The table lists the bulk modulus, Poisson's ratio and shear modulus of 18 crystals of space group Cmmm that contain oxygen. We calculate all values with PET-MAD-S 1.6 in UPET.

| crystal | bulk modulus (GPa) | Poisson's ratio | shear modulus (GPa) |
|---|---|---|---|
| VInS2O2 | 127.4 | 0.340 | 46 |
| TiWO4 | 241.2 | 0.335 | 88 |
| BiSbO4 | 149.7 | 0.334 | 56 |
| HfTiW2O8 | 246.3 | 0.321 | 100 |
| NbInS2O2 | 124.6 | 0.316 | 52 |
| NbWO4 | 253.7 | 0.315 | 107 |
| TiSeO4 | 162.4 | 0.310 | 71 |
| WMoS2O2 | 209.6 | 0.303 | 95 |
| GeSnO4 | 221.6 | 0.272 | 119 |
| WGeO4 | 264.9 | 0.272 | 142 |
| HfGeO4 | 236.6 | 0.271 | 128 |
| W3S7O2 | 101.1 | 0.258 | 58 |
| TiGeO4 | 227.4 | 0.255 | 133 |
| CrW2O9 | 170.4 | 0.231 | 112 |
| WMo2O9 | 165.6 | 0.231 | 109 |
| W2MoO9 | 167.0 | 0.229 | 111 |
| SiGeO4 | 267.3 | 0.225 | 180 |
| W2TeO9 | 166.6 | 0.214 | 118 |

SiGeO4 has the highest bulk modulus in the table (267.3 GPa), and W3S7O2 has the lowest bulk modulus (101.1 GPa). The bulk modulus and the shear modulus mostly rise together: a higher bulk modulus usually comes with a higher shear modulus. The trend breaks for TiWO4 and W2TeO9. Although the bulk modulus of TiWO4 is higher (241.2 GPa, compared with 166.6 GPa for W2TeO9), the shear modulus of TiWO4 is lower (88 GPa, compared with 118 GPa). Likewise, NbWO4 does not follow the tendency when we compare it with GeSnO4. Its bulk modulus is higher, 253.7 GPa against 221.6 GPa, but its shear modulus is lower, 107 GPa against 119 GPa. Taking the 4 crystals that contain sulfur as one group, we obtain a mean bulk modulus of 140.7 GPa. The other crystals give 210.1 GPa.